Minimum direct gaps in a set of crystals that contain copper

Listed here are 14 crystals that contain copper together with their minimum direct gaps. The values come from HSE06 calculations run in VASP. Structural relaxation was done beforehand, with r2SCAN. Unlike the other columns, the mean atomic mass is taken from the formula, not calculated.

```
crystal      structure  minimum direct gap (eV)  mean atomic mass (u)
CuBC4N4          P-43m                     5.01                    18
CuPN2            I-42d                     3.69                    31
InCuSi2O6           R3                     2.35                    33
CuBS2            I-42d                     2.79                    35
MgCuP           P4/nmm                     1.29                    40
CuBSeS             P-4                     2.61                    46
TiZnCuAgS4         I-4                     2.02                    52
Cu2HgSiO4       Pmn2_1                     0.23                    52
VCu3Se2S2         Cmm2                     2.30                    58
InCd2CuS4        I-42m                     1.48                    66
CuAgHgSnS4         I-4                     0.78                    77
CdCu2GeSe4       I-42m                     0.86                    79
CaCu2GeTe4         I-4                     0.74                    94
GaCuHg2Se3S         Cm                     0.57                   100
```

In most cases, a crystal whose minimum direct gap is larger has a lower mean atomic mass. For CdCu2GeSe4 and Cu2HgSiO4, the relation is reversed. The minimum direct gap of CdCu2GeSe4 is larger (0.86 eV against 0.23 eV), but its mean atomic mass is higher (79 u against 52 u).